# Computed Debye temperature and volume per atom in a set of crystals that contain tantalum

The table below lists Debye temperature and volume per atom for 19 crystals that contain tantalum, calculated with PET-MAD-S 1.6 in UPET 0.3.1. Mean atomic masses follow from the formulas alone and are not part of the computed results.

\begin{tabular}{lrrrr}
\hline
crystal & structure & elastic Debye temperature (K) & volume per atom (Å³) & mean atomic mass (u) \\
\hline
HfTa2Nb4N7 & Cm & 506 & 10.96 & 72.15 \\
Ti4Ta2WMoSi8 & Amm2 & 423 & 14.77 & 66.11 \\
TiTaAl6 & Cmmm & 570 & 15.60 & 48.84 \\
TaVRe2 & P2/m & 283 & 15.07 & 151.08 \\
Ta2WMo3 & Amm2 & 323 & 16.44 & 138.93 \\
TaRh3 & Cu3Au type & 433 & 14.47 & 122.42 \\
Ta4NbMoC6 & Cm & 497 & 11.03 & 82.06 \\
LuTa4AgO12 & P-1 & 353 & 13.52 & 66.59 \\
TaGeC2 & P6\_3mc & 465 & 13.24 & 69.40 \\
TaWMo2 & Heusler & 343 & 16.29 & 139.17 \\
TiTaN2 & P-6m2 & 662 & 10.03 & 64.21 \\
LuTa2AlSe8 & Cm & 214 & 26.37 & 99.63 \\
Ta5VC6 & C2/m & 499 & 10.78 & 85.65 \\
TaN & WC type & 568 & 10.74 & 97.48 \\
TaNbRuC & P-6m2 & 365 & 13.83 & 96.73 \\
TaSi4Ge4C & Cm & 335 & 19.29 & 59.58 \\
TaMo5N6 & C2/m & 603 & 10.14 & 62.06 \\
Ta3Mo5 & Pmmm & 330 & 16.49 & 127.82 \\
TaNb2C3 & Immm & 525 & 11.28 & 67.13 \\
\hline
\end{tabular}

Among these crystals the Debye temperature is highest for TiTaN2 (662 K) and lowest for LuTa2AlSe8 (214 K). A higher Debye temperature mostly goes together with a smaller volume per atom in this table. TiTaAl6 and TaGeC2 do not follow the tendency. The Debye temperature is 570 K for TiTaAl6 and 465 K for TaGeC2, so higher for TiTaAl6, while the volume per atom of TiTaAl6 (15.60 Å³) is larger than that of TaGeC2 (13.24 Å³). A mean Debye temperature of 585 K is found for the 4 crystals that contain nitrogen, and one of 397 K for the others.